### Crystals that contain iridium compared by formation energy and net spin moment per atom

Calculated with PBE+U in VASP, the formation energy and net spin moment per atom of 7 crystals that contain iridium are collected in the table below. The mean atomic mass is not a calculated result. It follows directly from the formula.

```
crystal             mean atomic mass (u)  formation energy (eV/atom)  net moment per atom (μB)
Sr3MnIrO6 (R-3c)                   55.09                      -2.481                     0.364
Sr2MnIrO6 (P2_1/c)                 51.84                      -2.295                     0.200
NaCoIrO4 (P4_122)                  48.31                      -1.365                     0.343
MnIr3O4F6 (Fm-3m)                  57.83                      -1.252                     0.357
GdRh2IrGe2 (Imma)                 116.76                      -0.746                     1.180
Eu2Rh6Ir6P7 (P-3)                 109.12                      -0.707                     0.664
Ca2GdGa7Ir2 (R-3m)                 92.49                      -0.475                     0.605
```

The largest net spin moment per atom in the table belongs to GdRh2IrGe2 (1.180 μB), the smallest to Sr2MnIrO6 (0.200 μB). Net spin moment per atom and mean atomic mass tend to rise together here, with some exceptions. Against the tendency, Sr3MnIrO6 shows a larger net spin moment per atom than MnIr3O4F6 (0.364 μB vs. 0.357 μB), while its mean atomic mass is lower (55.09 u vs. 57.83 u). For the 4 entries that contain oxygen, the mean net spin moment per atom comes to 0.316 μB. For the rest it is 0.816 μB.